Listed below are 17 crystals of two elements with their elastic constant C12, Poisson's ratio and elastic constant C44. All values were computed with PET-OMat-S using UPET.

```
crystal    structure  C12 (GPa)  Poisson's ratio  C44 (GPa)
GeO2          P3_121       19.0           0.2105      34.41
Li3Ga          Fm-3m       22.2           0.2579      27.01
Si7Ge3         I-4m2       22.9           0.2098      66.01
LaAl2    cubic Laves       24.2           0.1974      41.66
Ge11Pb5         P3m1       30.5           0.2816      19.60
Li2Pt         P6/mmm       34.9           0.3032      18.21
MoO3       ReO3 type       36.9           0.2541      66.66
Si9Ge            R3m       45.5           0.2160      52.89
Fe2Ni         I4/mmm       49.0           0.3645      76.61
CuSn       NiAs type       56.0           0.3162      37.47
Ga4Fe          Im-3m       60.5           0.2807      48.08
Ni2Cu7         P-31m      115.0           0.3283      51.56
CoSi2       fluorite      139.7           0.3045     100.41
Cu5W          P6_322      140.5           0.3710      28.97
CuRh       CsCl type      172.8           0.4031     117.00
Co3Mo     Cu3Au type      185.4           0.2851     156.66
NbMo2    cubic Laves      190.6           0.4220      39.84
```

NbMo2 shows the highest elastic constant C12 of the set, 190.6 GPa, and GeO2 the lowest, 19.0 GPa. Crystals with a higher elastic constant C12 tend to have a higher Poisson's ratio as well. An exception is Co3Mo. With a higher elastic constant C12 than Fe2Ni (185.4 GPa and 49.0 GPa), it has the lower Poisson's ratio (0.2851 and 0.3645). Likewise, the elastic constant C12 of Si9Ge is higher than that of Ge11Pb5 (45.5 GPa against 30.5 GPa), but its Poisson's ratio, at 0.2160, is lower than that of Ge11Pb5 (0.2816). Dividing the table by whether the crystals contain molybdenum gives 3 crystals with a mean elastic constant C12 of 137.6 GPa and a remainder with a mean of 66.6 GPa.